The density, net spin moment per atom and formation energy of crystals that contain cobalt

What follows is a table of 16 crystals that contain cobalt. The density, net spin moment per atom and formation energy given for each were calculated in VASP with PBEsol.

```
crystal       structure  density (g/cm³)  net moment per atom (μB)  formation energy (eV/atom)
CrCoO4             Cmcm             4.65                     0.109                     -1.5205
TiCoGe            P-62m             7.49                     0.046                     -0.6707
CoMo15            Pm-3m            10.31                     0.094                      0.0575
Co6NiRh              Pm             9.81                     1.383                      0.0486
MnFeCoNi           P2/m             9.16                     0.987                      0.0405
Co13Rh3            Cmm2            10.10                     1.387                      0.0339
Co3NiRu             R3m            10.05                     0.982                      0.1224
CoCu3Pt3           Imm2            15.18                     0.301                      0.0453
InCoCu         P6_3/mmc             9.42                     0.358                      0.1729
FeCoNi2            Pmm2             9.12                     1.373                     -0.0564
MnCoF4             Cmmm             4.37                     0.333                     -1.9640
InCoF4            P-43m             4.08                     0.385                     -1.6783
Rb2ZnCoCl6        P-3m1             3.43                     0.300                     -1.3369
CoRh          CsCl type            10.77                     1.518                      0.2176
MnAl5Co2CuPt         Pm             7.61                     0.172                     -0.5324
Ta4Co7Ni           C2/m            13.54                     0.076                     -0.2591
```

The density tends to follow the formation energy. Crystals whose formation energy is higher mostly show a higher density, though not in every case. One departure from the rule is found in InCoCu, whose formation energy of 0.1729 eV/atom is higher than the -0.2591 eV/atom of Ta4Co7Ni, while its density of 9.42 g/cm³ is lower than the 13.54 g/cm³ of Ta4Co7Ni. The same kind of exception appears when Co3NiRu is set beside CoCu3Pt3. Here Co3NiRu has the higher formation energy (0.1224 eV/atom, compared with 0.0453 eV/atom), and yet its density is lower (10.05 g/cm³, compared with 15.18 g/cm³).